Below are 10 crystals that contain oxygen. For each one, unnamed-code calculations at the PBEsol level give the refractive index and elastic constant C11 shown.

\begin{tabular}{lrrr}
\hline
crystal & structure & long-wavelength refractive index & C11 (GPa) \\
\hline
MgO & wurtzite & 1.8 & 190.93 \\
BaWO4 & I4\_1/a & 1.9 & 98.09 \\
Ca2MgO3 & P-3m1 & 1.9 & 225.43 \\
Hf2SiSnO8 & I-4m2 & 2.1 & 329.36 \\
SrBi2O6 & P-31m & 2.1 & 171.16 \\
BaSrZr2O6 & Fm-3m & 2.2 & 332.67 \\
Ba3Zr2HfO9 & P-3m1 & 2.2 & 293.98 \\
ZrO2 & P4\_2/nmc & 2.4 & 370.74 \\
HfTiZn2O6 & R3 & 2.4 & 325.42 \\
CaTiO3 & cubic perovskite & 2.5 & 366.97 \\
\hline
\end{tabular}

- The refractive index ranges from 1.8 for MgO up to 2.5 for CaTiO3.
- In general, a higher refractive index goes with a higher elastic constant C11 in this table.
- The tendency breaks for SrBi2O6 and Ca2MgO3. With 2.1 against 1.9, the refractive index of SrBi2O6 is higher, yet its elastic constant C11 (171.16 GPa) is lower than that of Ca2MgO3 (225.43 GPa).